We report the electron affinity, surface energy and ionisation energy of 13 films with (001) faces that contain sulfur, calculated at the PBEsol level with VASP 6.6.1.

```
crystal         crystal structure    film  electron affinity (eV)  surface energy (J/m²)  ionisation energy (eV)
SnSO(001)                   P2_13   8.6 Å                   5.317                  0.652                   6.009
WPbS4(001)                 I4_1/a  11.6 Å                   5.199                  0.125                   6.077
TaCuS3(001)                  Pnma  11.7 Å                   5.171                  0.216                   5.519
PtSnS(001)                  P2_13   6.1 Å                   4.627                  0.555                   5.453
RhSbS(001)                  P2_13  12.0 Å                   4.614                  1.163                   4.867
Pb4TeSe2S(001)               C2/m  21.3 Å                   4.566                  0.489                   5.119
ZrS2(001)                  P2_1/c  15.6 Å                   4.540                  0.913                   5.418
RbFeS2(001)                  C2/c   9.5 Å                   4.401                  0.554                   4.528
Na3AsS4(001)                I-43m  10.5 Å                   4.196                  0.300                   5.973
Pb2P2S7(001)                   C2   7.3 Å                   3.833                  0.139                   5.860
PbS(001)                rock salt  17.7 Å                   3.498                  0.237                   4.403
SnPb2S3(001)                 Immm  12.4 Å                   3.371                  0.360                   3.964
CaS(001)                rock salt  11.3 Å                   2.562                  0.491                   4.863
```

Crystals with a larger electron affinity tend to have a higher ionisation energy as well. Compared with Pb2P2S7(001), RhSbS(001) has a larger electron affinity (4.614 eV versus 3.833 eV) and yet a lower ionisation energy (4.867 eV versus 5.860 eV). Likewise, PtSnS(001) shows a larger electron affinity than Na3AsS4(001) (4.627 eV versus 4.196 eV), while its ionisation energy (5.453 eV) is lower than that of Na3AsS4(001) (5.973 eV).